Work function and density of states near the Fermi level for a set of films with (001) faces

Using the unnamed code at the PBEsol level, we obtained the work function and density of states near the Fermi level of 9 films with (001) faces, as listed below.

| crystal | crystal structure | film | work function (eV) | DOS within 0.2 eV of the Fermi level (states/eV per atom) |
|---|---|---|---|---|
| CoNiRh2(001) | – | 8 Å, Ni at the surface | 5.0 | 1.502 |
| Co3B(001) | Pnma | 6.5 Å | 5.1 | 1.153 |
| FeCo4Ru(001) | – | 8 Å, Ru at the surface | 5.2 | 1.136 |
| Co(001) | fcc | 19.1 Å | 4.8 | 1.129 |
| NbNi4P2(001) | P4_2/mnm | 7.0 Å | 4.8 | 0.794 |
| PdGe(001) | Pnma | 9.3 Å | 4.6 | 0.496 |
| PtSn4(001) | Ccce | 6.4 Å | 4.2 | 0.495 |
| CoNi2RuSi2Ge2(001) | – | 9 Å, Ru at the surface | 4.5 | 0.412 |
| NiPdGe(001) | P4/nmm | 18.6 Å | 4.5 | 0.176 |

Across the table, work function and density of states near the Fermi level broadly rise together. One departure from this trend involves FeCo4Ru(001) and CoNiRh2(001): although the work function of FeCo4Ru(001) is larger (5.2 eV versus 5.0 eV), its density of states near the Fermi level, 1.136 states/eV per atom, is lower than that of CoNiRh2(001), 1.502 states/eV per atom. The work function ranges from 4.2 eV for PtSn4(001) to 5.2 eV for FeCo4Ru(001).